### Densities of states near the Fermi level of crystals of two elements

This table gives calculated densities of states near the Fermi level for 9 crystals of two elements. The calculations used PBE+D3(BJ) and were run in VASP 6.6.1. Before the calculations, each structure was relaxed with PBEsol. The mean atomic mass is not a calculated result. It follows from the formula.

<table>
<tr><th>crystal</th><th>structure</th><th>DOS within 0.2 eV of the Fermi level (states/eV per atom)</th><th>mean atomic mass (u)</th></tr>
<tr><td>SiSn3</td><td>P3m1</td><td>0.09</td><td>96</td></tr>
<tr><td>Si5C3</td><td>Cm</td><td>0.12</td><td>22</td></tr>
<tr><td>SiSn</td><td>Pmma</td><td>0.13</td><td>73</td></tr>
<tr><td>SrGa4</td><td>I4/mmm</td><td>0.21</td><td>73</td></tr>
<tr><td>Cu3Sn</td><td>P6_3/mmc</td><td>0.25</td><td>77</td></tr>
<tr><td>Cu3Sn</td><td>Pmmn</td><td>0.27</td><td>77</td></tr>
<tr><td>La3Sn7</td><td>Cmmm</td><td>0.52</td><td>125</td></tr>
<tr><td>SnPb</td><td>F222</td><td>0.54</td><td>163</td></tr>
<tr><td>Ag4Te3</td><td>R-3m</td><td>0.55</td><td>116</td></tr>
</table>

The density of states near the Fermi level is highest for Ag4Te3 (0.55 states/eV per atom) and lowest for SiSn3 (0.09 states/eV per atom). Ordering the crystals by rising density of states near the Fermi level puts them roughly in order of rising mean atomic mass too. Compare SrGa4 and SiSn3. The density of states near the Fermi level is 0.21 states/eV per atom for SrGa4 and 0.09 states/eV per atom for SiSn3, so SrGa4 has the higher density of states near the Fermi level. Still, its mean atomic mass of 73 u is lower than the 96 u of SiSn3. Averaged over the 3 crystals that contain silicon, the density of states near the Fermi level is 0.11 states/eV per atom. For the others it is 0.39 states/eV per atom.